Density of states near the Fermi level and net spin moment per atom across a set of films with (111) faces

For 16 films with (111) faces, we calculated the density of states near the Fermi level and net spin moment per atom with WC in FLEUR MaX-R8.1, and the results are listed in the table. Before these calculations, the structures had been relaxed with PBEsol, which is not the method used for the values here.

```
crystal        crystal structure                     film  DOS within 0.2 eV of the Fermi level (states/eV per atom)  net moment per atom (μB)
Ni(111)                      fcc                    4.0 Å                                                       1.84                       0.7
ZrTi(111)                      –  10 Å, Ti at the surface                                                       1.63                       0.5
FeCo(111)                      –   8 Å, Co at the surface                                                       1.57                       1.3
FeRu(111)                      –   8 Å, Ru at the surface                                                       1.52                       0.0
Fe(111)                      bcc                    5.6 Å                                                       1.50                       2.3
Mn3Ge(111)            Cu3Au type                    6.2 Å                                                       1.41                       1.3
Fe3Pt(111)            Cu3Au type                    6.4 Å                                                       1.30                       2.2
Fe3Ni(111)            Cu3Au type                    6.0 Å                                                       1.21                       2.1
FeNi3(111)            Cu3Au type                    4.0 Å                                                       1.14                       1.2
Co(111)                      fcc                   10.0 Å                                                       1.13                       1.7
GaFe3(111)            Cu3Au type                    8.3 Å                                                       0.99                       1.7
GaNi3(111)            Cu3Au type                    8.1 Å                                                       0.99                       0.2
Fe3Ge(111)            Cu3Au type                    8.3 Å                                                       0.70                       1.6
Mo3S2O4(111)                   –    8 Å, S at the surface                                                       0.66                       0.2
VNi2Si3(111)                   –   12 Å, V at the surface                                                       0.60                       0.2
Mo3Se2O4(111)                  –   8 Å, Se at the surface                                                       0.54                       0.2
```

The largest net spin moment per atom in the table belongs to Fe(111), at 2.3 μB, and the smallest to FeRu(111), at 0.0 μB. Knowing the density of states near the Fermi level of a crystal here tells you little about its net spin moment per atom. The mean net spin moment per atom is 1.6 μB for the 8 crystals that contain iron and 0.6 μB for all the others.